Below are calculated values for 11 point defects in crystals that contain lanthanum. The table gives the maximum gap near the Fermi level and maximum atomic spin moment, computed with PBE in CP2K. The structures used here were relaxed with PBEsol before these calculations were made.

```
crystal    crystal structure                                             defect  max. gap near the Fermi level (eV)  max. spin moment of an atom (μB)
La2ZnNiO6                R-3                La-on-Ni antisite, cell of 40 atoms                               0.335                             0.092
LaFeBi2O6                 R3  Fe-on-Bi antisite (site 1 of 2), cell of 30 atoms                               0.739                             4.143
LaBN2                    P-1          B vacancy (site 1 of 3), cell of 23 atoms                               1.291                             0.323
LaSc2RuO6                 R3                                             25% Zr                               1.488                             0.585
LaNbO4                  C2/c                          N-doped, cell of 24 atoms                               2.216                             0.811
CsLaS2                  R-3m                         Cd-doped, cell of 28 atoms                               2.310                             0.154
La5YO9                    Cm                          P-doped, cell of 30 atoms                               2.324                             0.715
LaYTa2O8                  P2                  Ta interstitial, cell of 25 atoms                               2.327                             0.542
LaYNb2O8                  C2         Nb vacancy (site 1 of 2), cell of 23 atoms                               2.589                             0.393
La2AlGaO6               I4/m                         Zr-doped, cell of 40 atoms                               3.010                             0.793
La2ScAlO6                R-3                         Cd-doped, cell of 40 atoms                               4.020                             0.130
```

The maximum gap near the Fermi level ranges from 0.335 eV for the La-on-Ni antisite in La2ZnNiO6 to 4.020 eV for Cd-doped La2ScAlO6. Here the maximum atomic spin moment and the maximum gap near the Fermi level seem unrelated. Neither tracks the other in a clear way.